The 11 crystals that contain tin in the table below were treated with r2SCAN in VASP, and their calculated volume per atom and density are listed. Unlike the other columns, the mean atomic mass is obtained from the formula rather than from the calculations.

```
crystal,volume per atom (Å³),mean atomic mass (u),density (g/cm³)
Si3SnO8 (Fmm2),19.894,27.58,2.3
TiSnH6 (Fm-3m),13.015,21.58,2.8
Si12GeSn (R3m),21.246,37.74,2.9
Si8Sn5C (R3m),23.625,59.30,4.2
CsSnI2Br (Imma),45.278,117.06,4.3
Sr3HfSn2S9 (Cmmm),24.786,64.49,4.3
MgSnO3 (P4mm),13.660,38.20,4.6
SiSn5 (P3m1),32.554,103.61,5.3
ZnSnSbAs (I2_12_12_1),28.370,95.19,5.6
Ge4Sn3C (R3m),23.763,82.33,5.8
Ag3Sn (Cu3Au type),18.833,110.58,9.8
```

Of the crystals considered, CsSnI2Br has the largest volume per atom, at 45.278 Å³, whereas TiSnH6, at 13.015 Å³, has the smallest. Broadly speaking, the volume per atom follows the mean atomic mass: where one is higher, the other is usually larger. This tendency is not without exceptions. Ag3Sn has a higher mean atomic mass than Sr3HfSn2S9 (110.58 u against 64.49 u), yet its volume per atom is smaller (18.833 Å³ against 24.786 Å³).